The table below lists the gap between filled and empty levels and maximum atomic spin moment of 8 point defects in crystals that contain caesium, calculated at the PBE level with CP2K 2026.2. Prior to these calculations, all structures were relaxed with PBEsol.

```
crystal     crystal structure                              defect  gap between filled and empty levels (eV)  max. spin moment of an atom (μB)
Cs2PdI6                 Fm-3m        Cs vacancy, cell of 35 atoms                                      0.00                              0.05
Cs2PdCl4               P4/mmm        Pd vacancy, cell of 27 atoms                                      0.00                              0.00
CsI                 rock salt         I vacancy, cell of 31 atoms                                      0.00                              0.16
Cs2SiAsP                 Ima2  P-on-Si antisite, cell of 30 atoms                                      0.09                              0.24
Cs2Ni3P2I2               Fmm2                            8.33% Cu                                      0.15                              0.25
Cs6ZnSnS6                  Cm          Cl-doped, cell of 28 atoms                                      0.41                              0.45
Cs2Se                    Pnma    H interstitial, cell of 25 atoms                                      0.52                              0.39
Cs2S3                  Cmc2_1                            5.56% As                                      0.63                              0.70
```

The 3 crystals that contain iodine have a mean gap between filled and empty levels of 0.05 eV, while the remaining ones average 0.33 eV. Across the table, the maximum atomic spin moment generally follows the gap between filled and empty levels: where the gap between filled and empty levels is larger, the maximum atomic spin moment is usually larger too. This trend does not hold for every pair, however. Of the H interstitial in Cs2Se and Cl-doped Cs6ZnSnS6, the H interstitial in Cs2Se has the larger gap between filled and empty levels (0.52 eV against 0.41 eV), yet its maximum atomic spin moment (0.39 μB) is smaller than that of Cl-doped Cs6ZnSnS6 (0.45 μB).